## Point defects in crystals that contain iodine with their calculated maximum atomic spin moment and gap between filled and empty levels

For each of 6 point defects in crystals that contain iodine, the table shows the maximum atomic spin moment and gap between filled and empty levels. These figures were computed with PBEsol, using GPAW 26.7.0. The crystal structures were relaxed beforehand with r2SCAN.

| crystal | crystal structure | defect | max. spin moment of an atom (μB) | gap between filled and empty levels (eV) |
|---|---|---|---|---|
| NbS2I2 | – | 8.33% Te, sheet | 0.3 | 0.342 |
| NaAlI4 | Pnma | Mg-doped, cell of 24 atoms | 0.2 | 0.285 |
| ZnI2O6 | P2_1 | 12.5% Si | 0.1 | 0.150 |
| Ca2AsI | P3m1 | 11.1% Sn | 0.2 | 0.058 |
| MnSbSe2I | C2/m | 25% Sn | 4.2 | 0.000 |
| Sr2H3I | P-3m1 | I vacancy, cell of 23 atoms | 0.0 | 0.000 |

Knowing the maximum atomic spin moment of a crystal here says little about its gap between filled and empty levels.